For this table I ran UPET with PET-MAD-S 1.6 on 10 boron interstitials and took their maximum shift of a host atom and defect formation energy from the output.

```
crystal   crystal structure                            defect  max. shift of a host atom (Å)  defect formation energy (eV)
Zr2TiN3               P-3m1  B interstitial, cell of 25 atoms                           0.50                         4.422
NbN                 WC type  B interstitial, cell of 37 atoms                           0.12                         3.848
OsB2                   Pmmn  B interstitial, cell of 25 atoms                           0.07                         3.661
MoN                P6_3/mmc  B interstitial, cell of 33 atoms                           0.20                         3.304
WN                  WC type  B interstitial, cell of 37 atoms                           0.75                         2.830
CaPt2           cubic Laves  B interstitial, cell of 25 atoms                           0.51                         1.528
TiSi                   Pnma  B interstitial, cell of 33 atoms                           0.25                         1.200
ZrTi3Si4                 Pm  B interstitial, cell of 33 atoms                           0.28                         0.876
Nb                      bcc  B interstitial, cell of 33 atoms                           0.48                         0.013
Pd                      hcp  B interstitial, cell of 37 atoms                           0.08                        −1.220
```

Of all the crystals here, the B interstitial in WN has the largest maximum shift of a host atom, 0.75 Å, and the B interstitial in OsB2 the smallest maximum shift of a host atom, 0.07 Å. I can't find any clear relation between maximum shift of a host atom and defect formation energy in this table. All defects here are neutral. I computed their energies with atoms exchanged with the pure elements.